# Table: density of states near the Fermi level and volume per atom for crystals that contain niobium

Each row of the table is one of 13 crystals that contain niobium. The density of states near the Fermi level and volume per atom are given for each. The calculations used PBE and were run in Quantum ESPRESSO.

| crystal | structure | DOS within 0.2 eV of the Fermi level (states/eV per atom) | volume per atom (Å³) |
|---|---|---|---|
| Ti3NbN4 | P4/mmm | 0.43 | 9.92 |
| NbMoN2 | P-3m1 | 0.41 | 10.45 |
| TiNb3N4 | P-6m2 | 0.35 | 10.66 |
| Nb3CN2 | Immm | 0.43 | 10.99 |
| Ta2Nb3C2N3 | Amm2 | 0.50 | 11.17 |
| HfNbCN | R3m | 0.34 | 11.58 |
| KCaNbWO6 | F-43m | 0.24 | 12.74 |
| KNb2BiO6 | P4/mmm | 0.44 | 13.36 |
| Nb2C | CdI2 type | 0.45 | 14.18 |
| Nb3V3Fe2 | R3m | 0.80 | 14.25 |
| TiNbSi4 | F222 | 0.26 | 14.48 |
| NbSi2 | P6_222 | 0.39 | 14.74 |
| NbAl2 | fluorite | 1.11 | 20.33 |

In this set, NbAl2 has the highest density of states near the Fermi level: 1.11 states/eV per atom. KCaNbWO6 lies at the other end, with 0.24 states/eV per atom. Now compare volume per atom and density of states near the Fermi level. In this table there is no clear relation between them. Look at one pair: Nb3V3Fe2 and TiNbSi4. The volume per atom hardly differs (14.25 Å³, 14.48 Å³). The density of states near the Fermi level differs a good deal (0.80 states/eV per atom, 0.26 states/eV per atom).